# Calculated minimum optical phonon frequency, maximum zone-centre phonon frequency without LO shift and mean nearest-neighbour distance of crystals that contain aluminium

We calculated the minimum optical phonon frequency, maximum zone-centre phonon frequency without LO shift and mean nearest-neighbour distance of 15 crystals that contain aluminium using LDA as implemented in Quantum ESPRESSO. The table below collects the values. No calculation was needed for the mean atomic mass, which followed from each formula.

```json
[
  {"crystal": "LaAlH6", "structure": "R-3m", "min. optical phonon at Γ (cm⁻¹)": -236, "max. phonon at Γ, no LO shift (cm⁻¹)": 1635.12, "mean atomic mass (u)": 21.5, "mean nearest-neighbour distance (Å)": 1.81},
  {"crystal": "InAlN2", "structure": "P-6m2", "min. optical phonon at Γ (cm⁻¹)": -333, "max. phonon at Γ, no LO shift (cm⁻¹)": 687.03, "mean atomic mass (u)": 42.5, "mean nearest-neighbour distance (Å)": 2.03},
  {"crystal": "Al2CuAg", "structure": "Heusler", "min. optical phonon at Γ (cm⁻¹)": 95, "max. phonon at Γ, no LO shift (cm⁻¹)": 245.27, "mean atomic mass (u)": 56.3, "mean nearest-neighbour distance (Å)": 2.64},
  {"crystal": "AlGaSbAs", "structure": "P3m1", "min. optical phonon at Γ (cm⁻¹)": 49, "max. phonon at Γ, no LO shift (cm⁻¹)": 331.10, "mean atomic mass (u)": 73.3, "mean nearest-neighbour distance (Å)": 2.49},
  {"crystal": "AlGa2SbP2", "structure": "P3m1", "min. optical phonon at Γ (cm⁻¹)": 50, "max. phonon at Γ, no LO shift (cm⁻¹)": 426.07, "mean atomic mass (u)": 58.4, "mean nearest-neighbour distance (Å)": 2.38},
  {"crystal": "Al2AsP", "structure": "R-3m", "min. optical phonon at Γ (cm⁻¹)": 140, "max. phonon at Γ, no LO shift (cm⁻¹)": 327.28, "mean atomic mass (u)": 40.0, "mean nearest-neighbour distance (Å)": 2.53},
  {"crystal": "Al2SbP", "structure": "R3m", "min. optical phonon at Γ (cm⁻¹)": 71, "max. phonon at Γ, no LO shift (cm⁻¹)": 419.89, "mean atomic mass (u)": 51.7, "mean nearest-neighbour distance (Å)": 2.43},
  {"crystal": "AlAs", "structure": "wurtzite", "min. optical phonon at Γ (cm⁻¹)": 68, "max. phonon at Γ, no LO shift (cm⁻¹)": 363.72, "mean atomic mass (u)": 51.0, "mean nearest-neighbour distance (Å)": 2.44},
  {"crystal": "LaScAl2O6", "structure": "R32", "min. optical phonon at Γ (cm⁻¹)": -211, "max. phonon at Γ, no LO shift (cm⁻¹)": 783.35, "mean atomic mass (u)": 33.4, "mean nearest-neighbour distance (Å)": 1.94},
  {"crystal": "InAlN2", "structure": "P3m1", "min. optical phonon at Γ (cm⁻¹)": 145, "max. phonon at Γ, no LO shift (cm⁻¹)": 723.85, "mean atomic mass (u)": 42.5, "mean nearest-neighbour distance (Å)": 1.94},
  {"crystal": "AlCuRu", "structure": "half-Heusler", "min. optical phonon at Γ (cm⁻¹)": 229, "max. phonon at Γ, no LO shift (cm⁻¹)": 294.36, "mean atomic mass (u)": 63.9, "mean nearest-neighbour distance (Å)": 2.41},
  {"crystal": "Al5InSb6", "structure": "P31m", "min. optical phonon at Γ (cm⁻¹)": 41, "max. phonon at Γ, no LO shift (cm⁻¹)": 320.55, "mean atomic mass (u)": 81.7, "mean nearest-neighbour distance (Å)": 2.65},
  {"crystal": "AlRu2W", "structure": "Heusler", "min. optical phonon at Γ (cm⁻¹)": 149, "max. phonon at Γ, no LO shift (cm⁻¹)": 317.34, "mean atomic mass (u)": 103.2, "mean nearest-neighbour distance (Å)": 2.61},
  {"crystal": "GaAlAs2", "structure": "P-4m2", "min. optical phonon at Γ (cm⁻¹)": 83, "max. phonon at Γ, no LO shift (cm⁻¹)": 374.98, "mean atomic mass (u)": 61.6, "mean nearest-neighbour distance (Å)": 2.43},
  {"crystal": "TiAl", "structure": "P4/mmm", "min. optical phonon at Γ (cm⁻¹)": 275, "max. phonon at Γ, no LO shift (cm⁻¹)": 318.70, "mean atomic mass (u)": 37.4, "mean nearest-neighbour distance (Å)": 2.77}
]
```

At one end of the range was TiAl, with a mean nearest-neighbour distance of 2.77 Å. At the other was LaAlH6, with 1.81 Å. Where the mean nearest-neighbour distance was larger, the maximum zone-centre phonon frequency without LO shift was usually lower. A counterexample came from AlGaSbAs and AlCuRu: with 2.49 Å the mean nearest-neighbour distance of AlGaSbAs was larger than the 2.41 Å of AlCuRu, but its maximum zone-centre phonon frequency without LO shift of 331.10 cm⁻¹ was higher than 294.36 cm⁻¹. The phonon table followed the usual practice of writing imaginary frequencies as negative numbers. Wherever one appeared, it indicated that the structure was not stable in this form.